The following table summarizes the mean nearest-neighbour distance and effective hole mass calculated for 8 crystals that contain aluminium, where every calculation used PBEsol in VASP 6.6.1.

| crystal | structure | mean nearest-neighbour distance (Å) | hole mass (mₑ) |
|---|---|---|---|
| Sc2AlGaN4 | P2/m | 2.1141 | 0.4 |
| AlGa4In2P7 | Imm2 | 2.4003 | 0.2 |
| NaAl3Ag2O6 | C2/m | 2.0692 | 1.2 |
| YbLuAl2O6 | P-3m1 | 1.9216 | 1.1 |
| AlGaO3 | R3 | 1.8872 | 1.7 |
| InAlN2 | P4/mmm | 2.2050 | 0.4 |
| Al6Sb5As | Pm | 2.6004 | 0.2 |
| YScAlInN4 | Pm | 2.2271 | 0.5 |

In general, a larger effective hole mass goes along with a smaller mean nearest-neighbour distance in this set. This trend does not hold for every pair, however. Of YScAlInN4 and Sc2AlGaN4, YScAlInN4 has the larger effective hole mass (0.5 mₑ against 0.4 mₑ), yet its mean nearest-neighbour distance (2.2271 Å) is larger than that of Sc2AlGaN4 (2.1141 Å). The largest mean nearest-neighbour distance in the table is found for Al6Sb5As, at 2.6004 Å, and the smallest for AlGaO3, at 1.8872 Å.